# Results for crystals of space group P-43m that contain antimony: lattice parameter a and Young's modulus

The table below gives the lattice parameter a and Young's modulus of 9 crystals of space group P-43m that contain antimony, all calculated with r2SCAN in GPAW.

\begin{tabular}{lrr}
\hline
crystal & a (Å) & Young's modulus (GPa) \\
\hline
Al4SbP3 & 5.65 & 114.5 \\
Ga4SbAs3 & 5.79 & 106.9 \\
Al4SbAs3 & 5.81 & 103.1 \\
AlGa3Sb4 & 6.14 & 85.3 \\
Al3GaSb4 & 6.16 & 83.0 \\
In4SbP3 & 6.06 & 78.6 \\
In4SbAs3 & 6.21 & 67.5 \\
Li3SbS4 & 6.15 & 14.9 \\
Li3SbTe4 & 6.81 & 8.5 \\
\hline
\end{tabular}

The lattice parameter a is largest for Li3SbTe4, at 6.81 Å, and smallest for Al4SbP3, at 5.65 Å. There is a general tendency for the Young's modulus to be lower where the lattice parameter a is larger. AlGa3Sb4 goes against this: its lattice parameter a is larger than that of In4SbP3 (6.14 Å against 6.06 Å), yet its Young's modulus is higher (85.3 GPa against 78.6 GPa).